Calculated values of defect formation energy, gap between filled and empty levels and outward shift of the neighbours are given below for 7 point defects in crystals that contain oxygen. All were obtained with PBEsol using the unnamed code.

| crystal | crystal structure | defect | defect formation energy (eV) | gap between filled and empty levels (eV) | mean outward shift of neighbours (Å) |
|---|---|---|---|---|---|
| ZrHfTi2O8 | C222 | Ti vacancy, cell of 35 atoms | 12.42 | 0.9 | -0.1 |
| Ta2O5 | Cm | O vacancy (site 11 of 11), cell of 41 atoms | 0.61 | 1.3 | 0.0 |
| Ca2PtO4 | Pbam | O vacancy (next to 4 Ca and 1 Pt), cell of 27 atoms | 3.67 | 1.0 | 0.0 |
| Ca2GeO4 | P2_1/c | Ge-on-Ca antisite (site 2 of 2), cell of 28 atoms | 4.82 | 3.1 | 0.1 |
| ZrHf2TiO8 | Pm | Hf vacancy (site 1 of 2), cell of 23 atoms | 16.44 | 0.0 | 0.2 |
| MgZnO2 | R3m | Mg vacancy, cell of 27 atoms | 8.46 | 0.0 | 0.2 |
| Ti3Ag2P6TeO24 | R3 | P vacancy (site 2 of 2), cell of 35 atoms | 12.51 | 0.0 | 0.4 |

The mean gap between filled and empty levels amounts to 0.3 eV among the 3 crystals that contain titanium and to 1.4 eV among the rest. Crystals with a larger gap between filled and empty levels tend to have a lower defect formation energy. This tendency is not followed by the Ti vacancy in ZrHfTi2O8 and the Mg vacancy in MgZnO2. Although the Ti vacancy in ZrHfTi2O8 has the larger gap between filled and empty levels (0.9 eV against 0.0 eV), its defect formation energy is higher (12.42 eV against 8.46 eV). Only neutral defects are considered, and the energies are stated for exchange of atoms with the pure elements.